**Table of crystals of space group P-1 with maximum atomic spin moment and band gap on the k-point mesh**

I computed maximum atomic spin moment and band gap on the k-point mesh for 20 crystals of space group P-1 with r2SCAN, using VASP. The results are in the table. I relaxed all crystal structures with PBE+U before these calculations. A gap below 0.1 eV counts as zero.

```
crystal      max. spin moment of an atom (μB)  gap on the k-point mesh (eV)
Cs2LaV2O7                                0.93                          0.38
TiNiBiO5                                 0.97                          0.37
SrV4Ni3O12                               1.63                          0.00
Na4NiTeO6                                1.66                          2.17
V3Cu2BiO8                                1.69                          0.11
Ba2VNi2F12                               1.75                          0.66
V2HgP4O14                                1.85                          0.63
Na4CrO4                                  1.85                          1.57
La2MgCrO6                                1.97                          0.19
Sr2CoSe3O9                               2.69                          1.83
VCrMoO7                                  2.80                          1.95
Na4Cr6TlO12                              2.90                          0.14
Li3Mn2Ni2O8                              2.91                          0.00
KMnCuF6                                  3.70                          0.98
Fe6NiO8                                  3.88                          0.00
K2Fe2As2O9                               3.97                          2.44
Fe2Pd3PtO8                               4.00                          0.00
FeCu4As2O10                              4.02                          0.00
Cs2K2Mn3O5                               4.39                          1.34
MnCd2B2O6                                4.57                          1.24
```

The band gap on the k-point mesh and the maximum atomic spin moment show no clear connection here. Averaged over the 3 crystals that contain potassium, the band gap on the k-point mesh is 1.59 eV. For the others it is 0.66 eV.